Calculated values of electron affinity, ionisation energy and minimum direct gap across films that contain lead

The table that follows reports the electron affinity, ionisation energy and minimum direct gap of 10 films that contain lead, each calculated with LDA in Quantum ESPRESSO. The calculations start from structures that had already been relaxed with PBEsol.

```
crystal         crystal structure                     film  electron affinity (eV)  ionisation energy (eV)  minimum direct gap (eV)
Pb2TeS(11-20)                R-3m                    8.7 Å                     3.9                   4.913                      1.1
BaSn2PbS4(010)                  –  12 Å, Pb at the surface                     3.5                   5.188                      1.7
PbF2(111)                fluorite                    6.8 Å                     2.4                   6.828                      4.5
Pb3TeSeS(110)                I4mm                    9.3 Å                     4.0                   4.661                      0.6
CdPbTe2(11-20)               R-3m                    8.8 Å                     4.5                   4.934                      1.0
ZnPbS2(010)                    Cm                    3.7 Å                     3.3                   5.762                      2.4
PbTe(110)               rock salt                   18.2 Å                     4.3                   4.925                      0.7
RuPbO4(100)               P-42_1m                    4.7 Å                     5.5                   5.706                      0.3
PbS(001)                rock salt                    5.9 Å                     3.1                   4.659                      1.5
Sn2PbTe3(001)                   –  10 Å, Sn at the surface                     4.3                   4.548                      0.3
```

Crystals with a larger minimum direct gap tend to have a smaller electron affinity. The trend does not hold for CdPbTe2(11-20) and Pb3TeSeS(110). Although the minimum direct gap of CdPbTe2(11-20), 1.0 eV, is larger than that of Pb3TeSeS(110), 0.6 eV, its electron affinity is larger, at 4.5 eV against 4.0 eV. The mean minimum direct gap is 0.7 eV among the 5 crystals that contain tellurium and 2.1 eV among the rest.